This table gives the volume per atom and maximum zone-centre phonon frequency without LO shift of 17 crystals of three elements. The values are results of calculations with PBEsol in VASP.

| crystal | structure | volume per atom (Å³) | max. phonon at Γ, no LO shift (cm⁻¹) |
|---|---|---|---|
| Ge3SnO8 | Cmmm | 10.1 | 803.1 |
| AlInPt | half-Heusler | 19.4 | 220.2 |
| MgCoO2 | P3m1 | 11.5 | 561.3 |
| YInN2 | R3m | 16.7 | 558.7 |
| Li2CuAs | P6_3/mmc | 14.6 | 429.3 |
| Nb3AsP2 | Fdd2 | 16.1 | 399.9 |
| HfWSi | Pnma | 16.2 | 420.6 |
| Li4NCl | R-3m | 12.3 | 619.4 |
| Ca2MgO3 | P-3m1 | 12.2 | 556.6 |
| Pd2SiGe | P4mm | 14.7 | 303.7 |
| LuVS4 | I4_1/amd | 22.4 | 517.9 |
| InAu2N | P4/mmm | 22.2 | 519.5 |
| Th2ZrO6 | P-3m1 | 13.2 | 593.5 |
| LuPtSb | half-Heusler | 22.4 | 148.6 |
| MnNiSn | P6_3/mmc | 14.4 | 247.6 |
| Rb2TeCl6 | Fm-3m | 29.5 | 287.8 |
| Hf3SiO8 | P-4m2 | 10.4 | 748.8 |

The volume per atom reaches its maximum for Rb2TeCl6 and its minimum for Ge3SnO8. The two values are 29.5 Å³ and 10.1 Å³. An inverse trend is visible. Crystals with a higher maximum zone-centre phonon frequency without LO shift mostly show a smaller volume per atom. InAu2N is an exception. Its maximum zone-centre phonon frequency without LO shift is higher than that of MnNiSn (519.5 cm⁻¹ against 247.6 cm⁻¹). Yet its volume per atom, 22.2 Å³, is larger than that of MnNiSn, 14.4 Å³. Of the crystals listed, 5 contain oxygen. Their mean volume per atom is 11.5 Å³. The mean for the remainder is 18.4 Å³.